# Point defects in crystals that contain oxygen: defect formation energy, outward shift of the neighbours and maximum shift of a host atom

The defect formation energy, outward shift of the neighbours and maximum shift of a host atom of 15 point defects in crystals that contain oxygen were calculated with PET-OMat-S in UPET 0.3.1, and the results are collected in the following table.

```
crystal      crystal structure                                             defect  defect formation energy (eV)  mean outward shift of neighbours (Å)  max. shift of a host atom (Å)
CaZnO2                    P3m1  Ca-on-Zn antisite (site 2 of 3), cell of 36 atoms                          −3.4                                  0.20                          0.259
Si3GeO8                   Cmmm         Si vacancy (site 1 of 2), cell of 23 atoms                          13.7                                  0.12                          0.180
ZrHfSe2O2                 Pmm2                Zr-on-Hf antisite, cell of 24 atoms                           0.1                                  0.00                          0.043
Ba3MgTaNbO9               P3m1         Ba vacancy (site 2 of 3), cell of 29 atoms                           8.2                                  0.03                          0.085
ZnBe3O4                   Amm2         Be vacancy (site 2 of 2), cell of 31 atoms                           7.4                                  0.30                          0.347
SiO2                  P4_2/mnm                       Si vacancy, cell of 23 atoms                          13.7                                  0.12                          0.152
SrPd3O4                  Pm-3n                Sr-on-Pd antisite, cell of 32 atoms                          −3.0                                  0.24                          0.235
LaLuCO                     R3m                       Lu vacancy, cell of 27 atoms                           5.4                                  0.40                          0.496
Bi2SeO2                 I4/mmm                       Bi vacancy, cell of 24 atoms                           3.9                                  0.17                          0.170
ZnCdO2                    P3m1         Cd vacancy (site 2 of 3), cell of 35 atoms                           4.4                                  0.16                          0.289
Sr2ZrHfO6               P4/mbm                       Hf vacancy, cell of 39 atoms                          16.6                                  0.06                          0.222
Sr3NbAl2O9               P-3m1                Nb-on-Al antisite, cell of 45 atoms                          −3.3                                  0.05                          0.139
Zr3HfO8                  I-42m         Zr vacancy (site 2 of 2), cell of 23 atoms                          16.0                                  0.17                          0.211
MgTiB2O6                   R-3                Mg-on-Ti antisite, cell of 40 atoms                           5.3                                  0.10                          0.111
SiGeO4                  P2_1/c                       Ge vacancy, cell of 35 atoms                          10.6                                  0.10                          0.197
```

No crystal in the table exceeds the maximum shift of a host atom of the Lu vacancy in LaLuCO (0.496 Å), and none falls below that of the Zr-on-Hf antisite in ZrHfSe2O2 (0.043 Å). Maximum shift of a host atom and outward shift of the neighbours are positively correlated in this set: crystals whose maximum shift of a host atom is larger mostly have a larger outward shift of the neighbours. Compared with the Bi vacancy in Bi2SeO2, the Hf vacancy in Sr2ZrHfO6 combines a larger maximum shift of a host atom (0.222 Å versus 0.170 Å) with a smaller outward shift of the neighbours (0.06 Å versus 0.17 Å), contrary to the tendency stated above. Separating the 3 crystals that contain zinc from the others gives mean maximum shifts of a host atom of 0.298 Å and 0.187 Å, respectively.

Only neutral defects are treated, and their energies assume that atoms are exchanged with the pure elements.